**Maximum zone-centre phonon frequency without LO shift and elastic constant C11 of crystals of three elements: calculated values**

The table lists the maximum zone-centre phonon frequency without LO shift and elastic constant C11 of 7 crystals of three elements, as calculated with PET-OMAD-S in UPET 0.3.1.

```
crystal   structure  max. phonon at Γ, no LO shift (cm⁻¹)  C11 (GPa)
Ga2TeS         R-3m                                 157.2       86.9
MgInAg2     Heusler                                 203.2       77.5
MgGa2P2    P6_3/mmc                                 306.7      133.1
GaMoSi       P3_212                                 348.1      322.6
LiPd2Sn     Heusler                                 357.6      116.2
ZrSi4Ge5      I-4m2                                 391.8      116.4
CdCN2         I-42d                                2067.8       49.3
```

- The lowest elastic constant C11 was calculated for CdCN2 and the highest for GaMoSi, with values of 49.3 GPa and 322.6 GPa respectively.
- The elastic constant C11 does not follow the maximum zone-centre phonon frequency without LO shift in any clear way here.
- Among the crystals, 3 contain gallium. Their mean elastic constant C11 is 180.9 GPa, against 89.8 GPa for the remainder.